**Crystals that contain chlorine: band gap and density**

All values in the table were calculated with vdW-DF2 using SIESTA. They cover the band gap and density of 6 crystals that contain chlorine.

```
crystal	band gap (eV)	density (g/cm³)
Ca6P3Br2Cl (P31m)	2.126	2.35
TiPbCl6 (R3)	1.872	3.48
Ca6As3Br2Cl (P31m)	1.753	2.78
Ca6Sb3Br2Cl (P31m)	1.406	2.96
Rb2PtCl6 (Fm-3m)	1.372	3.68
Ca6Bi3Br2Cl (P31m)	0.975	3.80
```

Where the density is higher, the band gap is usually smaller. TiPbCl6 has a higher density than Ca6As3Br2Cl, 3.48 g/cm³ against 2.78 g/cm³, but a larger band gap, 1.872 eV against 1.753 eV. This runs against the trend. Replacing one element by the next one down its group raises the density each time: Ca6P3Br2Cl 2.35 g/cm³, Ca6As3Br2Cl 2.78 g/cm³, Ca6Sb3Br2Cl 2.96 g/cm³, Ca6Bi3Br2Cl 3.80 g/cm³.